# Band gaps of crystals with the rock-salt structure

Listed here are 7 crystals with the rock-salt structure with their band gaps, calculated at the PBE+SOC level using FLEUR. The structures used here had previously been relaxed with r2SCAN. The mean atomic mass is fixed by the formula of each crystal and is therefore not a calculated result.

```
crystal  band gap (eV)  mean atomic mass (u)
GeTe               0.2                 100.1
AgCl               0.9                  71.7
RbI                3.5                 106.2
LiI                3.9                  66.9
CsCl               4.8                  84.2
RbCl               4.9                  60.5
NaCl               5.2                  29.2
```

- As a tendency, the band gap and the mean atomic mass run in opposite directions: the crystals whose band gap is larger mostly have a mean atomic mass that is lower.
- The tendency does not hold for RbI and GeTe. The band gap is 3.5 eV for RbI and 0.2 eV for GeTe, so it is larger for RbI, whereas the mean atomic mass of RbI (106.2 u) is higher than that of GeTe (100.1 u).
- NaCl has the largest band gap in the table, at 5.2 eV, while GeTe has the smallest, at 0.2 eV.